The table below lists the net spin moment per atom and mean nearest-neighbour distance of 12 films that contain chromium, all calculated with PBEsol in the unnamed code.

| crystal | crystal structure | film | net moment per atom (μB) | mean nearest-neighbour distance (Å) |
|---|---|---|---|---|
| BaCr2As2(101) | I4/mmm | 11.4 Å | 0.89 | 2.56 |
| CsCrCl3(010) | C2/m | 7.1 Å | 0.80 | 2.56 |
| NaCrSe2(11-20) | R-3m | 7.4 Å | 0.75 | 2.54 |
| NaCrS2(11-20) | R-3m | 8.8 Å | 0.75 | 2.44 |
| CrNi3(100) | I4/mmm | 6.9 Å | 0.37 | 2.39 |
| Zr4CrN5(010) | Immm | 9.0 Å | 0.27 | 2.16 |
| ZrTi3CrN5(110) | I4mm | 4.3 Å | 0.17 | 2.03 |
| Ti8Cr4C3O3(110) | – | 7 Å, Cr at the surface | 0.54 | 2.03 |
| Ti3Cr2N5(100) | C2/m | 16.7 Å | 0.24 | 1.98 |
| CrIn2TeO8(010) | Cmmm | 3.4 Å | 0.17 | 1.98 |
| CrB2(10-11) | P6/mmm | 9.6 Å | 0.00 | 1.84 |
| TaCrO4(100) | Pmn2_1 | 9.1 Å | 0.50 | 1.84 |

- The mean nearest-neighbour distance and the net spin moment per atom move together for most of these crystals, a larger mean nearest-neighbour distance generally coming with a larger net spin moment per atom.
- One pair that breaks the pattern is ZrTi3CrN5(110) and TaCrO4(100). Although ZrTi3CrN5(110) has a larger mean nearest-neighbour distance (2.03 Å, compared with 1.84 Å for TaCrO4(100)), its net spin moment per atom is smaller (0.17 μB, compared with 0.50 μB).
- Those 3 crystals that contain nitrogen come out at 0.23 μB for the mean net spin moment per atom, and the remaining crystals at 0.53 μB.